The density and mean nearest-neighbour distance of 6 crystals of space group Pmmm are given in the table below. None of these values is measured: each was calculated with LDA in VASP 6.6.1.

```
crystal     density (g/cm³)  mean nearest-neighbour distance (Å)
MgTiB4                  3.7                                1.949
K2PtSeS                 5.3                                2.721
YScGa10Pt2              8.5                                2.614
TlCuO                   9.0                                2.086
ScZrPb2                10.1                                3.006
Ta3AgPtW3              18.1                                2.742
```

The mean nearest-neighbour distance is largest for ScZrPb2, at 3.006 Å, and smallest for MgTiB4, at 1.949 Å. The data suggest that the mean nearest-neighbour distance tends to increase with the density, even if not every crystal follows this. TlCuO goes against this. Its density is higher than that of K2PtSeS (9.0 g/cm³ against 5.3 g/cm³), yet its mean nearest-neighbour distance is smaller (2.086 Å against 2.721 Å).